# Table of mean nearest-neighbour distance, band gap and surface energy for films that contain oxygen

This table gives the mean nearest-neighbour distance, band gap and surface energy of 12 films that contain oxygen as calculated with PBEsol in Quantum ESPRESSO.

| crystal | crystal structure | film | mean nearest-neighbour distance (Å) | band gap (eV) | surface energy (J/m²) |
|---|---|---|---|---|---|
| Ti2O(10-10) | CdI2 type | 15.3 Å | 2.07 | 0.00 | 2.9 |
| IrO2(001) | rutile | 7.9 Å | 1.92 | 0.00 | 2.8 |
| Si2N2O(110) | Cmc2_1 | 9.4 Å | 1.66 | 3.64 | 1.9 |
| CdSnO3(11-20) | R-3 | 8.2 Å | 2.07 | 1.23 | 1.1 |
| NaSbO3(11-20) | R-3 | 8.0 Å | 2.02 | 1.95 | 1.1 |
| ScNbO4(100) | Pmn2_1 | 6.8 Å | 1.89 | 2.44 | 1.1 |
| ScGa2InO6(10-10) | P-3m1 | 5.7 Å | 1.94 | 2.14 | 0.9 |
| ZnCdO2(110) | P4/mmm | 4.5 Å | 2.14 | 0.00 | 0.6 |
| Bi2SO2(101) | I4/mmm | 10.9 Å | 2.33 | 1.63 | 0.5 |
| Ba2RuO4(001) | I4/mmm | 20.0 Å | 2.20 | 0.00 | 0.4 |
| NaAgO(110) | half-Heusler | 7.9 Å | 2.20 | 0.00 | 0.2 |
| CO2(100) | P4_12_12 | 6.0 Å | 1.29 | 4.74 | 0.1 |

IrO2(001) and ScGa2InO6(10-10) have nearly the same mean nearest-neighbour distance, 1.92 Å and 1.94 Å, but clearly different band gap: 0.00 eV against 2.14 eV. The mean nearest-neighbour distance and the band gap move mostly in opposite directions: a larger mean nearest-neighbour distance usually goes with a smaller band gap. The mean nearest-neighbour distance of Bi2SO2(101) is larger than that of Ti2O(10-10), 2.33 Å compared with 2.07 Å, and still its band gap is larger: 1.63 eV for Bi2SO2(101), 0.00 eV for Ti2O(10-10).